The table lists the mean nearest-neighbour distance and density of 11 crystals that contain iron, as calculated with SevenNet-0 in SevenNet 0.13.0. The column of mean atomic mass requires no calculation, as it is determined by the formula.

| crystal | mean atomic mass (u) | mean nearest-neighbour distance (Å) | density (g/cm³) |
|---|---|---|---|
| FePt3 (P4/mmm) | 160.27 | 2.74 | 18.2 |
| FePt (I4_1/amd) | 125.46 | 2.68 | 15.0 |
| NbFe6Sn6 (P6/mmm) | 87.71 | 2.71 | 8.7 |
| FeAg2SnS4 (I-42m) | 64.82 | 2.37 | 4.7 |
| Ba4TiTa2FeO12 (I4/mmm) | 60.35 | 2.15 | 7.1 |
| FeNi (Fd-3m) | 57.27 | 2.52 | 8.4 |
| FeNi (C2/m) | 57.27 | 2.46 | 8.5 |
| NaMnFeAs2 (Cmme) | 56.72 | 2.52 | 5.2 |
| Mn2Fe4CoNi (Pmmm) | 56.36 | 2.46 | 8.0 |
| Sc2FeRuO6 (R3) | 34.28 | 2.04 | 5.0 |
| SrMgFeH6 (F-43m) | 19.31 | 1.79 | 3.4 |

On the whole, a larger mean nearest-neighbour distance goes together with a higher density in this table. One exception concerns NaMnFeAs2 and FeNi (C2/m). The mean nearest-neighbour distance is larger for NaMnFeAs2 (2.52 Å) than for FeNi (C2/m) (2.46 Å), while the density of NaMnFeAs2, at 5.2 g/cm³, is lower than that of FeNi (C2/m), at 8.5 g/cm³. The density ranges from 3.4 g/cm³ for SrMgFeH6 to 18.2 g/cm³ for FePt3.